Computed Poisson's ratio and elastic constant C44 for crystals of space group R3m that contain sulfur

Below are Poisson's ratio and elastic constant C44 for 8 crystals of space group R3m that contain sulfur. All numbers come from our own MACE-MPA-0 calculations in MACE.

```
crystal     Poisson's ratio  C44 (GPa)
AlAgSeS                0.39          9
Mg5Se2S3               0.35         16
Cd4Te2SeS              0.35         11
Hg4Te2SeS              0.33         13
Mg2Zn3Se4S             0.32         18
Zn4Te2SeS              0.31         18
CuSiAsS                0.31         26
YTlSeS                 0.25         19
```

The Poisson's ratio spans from 0.25 for YTlSeS to 0.39 for AlAgSeS. We see a general tendency for a higher elastic constant C44 to go with a lower Poisson's ratio. Compare Mg5Se2S3 with Hg4Te2SeS: the elastic constant C44 of Mg5Se2S3 is higher (16 GPa against 13 GPa), and still its Poisson's ratio is higher, at 0.35 against 0.33. We follow one element down its group while the rest stays fixed: Zn4Te2SeS 0.31, Cd4Te2SeS 0.35, Hg4Te2SeS 0.33. The Poisson's ratio shows no steady trend.